## Calculated maximum atomic spin moment, density, mean nearest-neighbour distance and Fermi velocity of crystals that contain copper

Here we have 8 crystals that contain copper. For each one, the maximum atomic spin moment, density, mean nearest-neighbour distance and Fermi velocity were calculated with PBE in VASP.

```
crystal,structure,max. spin moment of an atom (μB),density (g/cm³),mean nearest-neighbour distance (Å),mean Fermi velocity (×10⁵ m/s)
ZnCuO2,P3m1,0.43,5.5,1.970,2.02
AlCoNiCu,F-43m,0.88,7.4,2.479,2.30
Co2NiCu,R-3m,1.65,8.9,2.485,3.12
MnAlCoCu,P4mm,3.39,6.7,2.516,4.53
NiCu2Ru,I4/mmm,1.13,9.6,2.573,1.95
TiCoCuPt,P4mm,0.56,11.3,2.573,2.61
CoCuPt2,P-6m2,1.94,15.4,2.651,3.54
MnCuPd2,Pmmm,3.87,9.6,2.660,5.08
```

Put the Fermi velocity next to the maximum atomic spin moment. Where the Fermi velocity is higher, the maximum atomic spin moment is mostly larger as well. TiCoCuPt and NiCu2Ru break the pattern. The Fermi velocity of TiCoCuPt is higher: 2.61 ×10⁵ m/s against 1.95 ×10⁵ m/s. But its maximum atomic spin moment is smaller: 0.56 μB against 1.13 μB. In the table, MnCuPd2 has the largest maximum atomic spin moment. That value is 3.87 μB. At the other end sits ZnCuO2, with 0.43 μB. One caveat: these calculations say nothing about whether each crystal can be made. Some are only known on paper.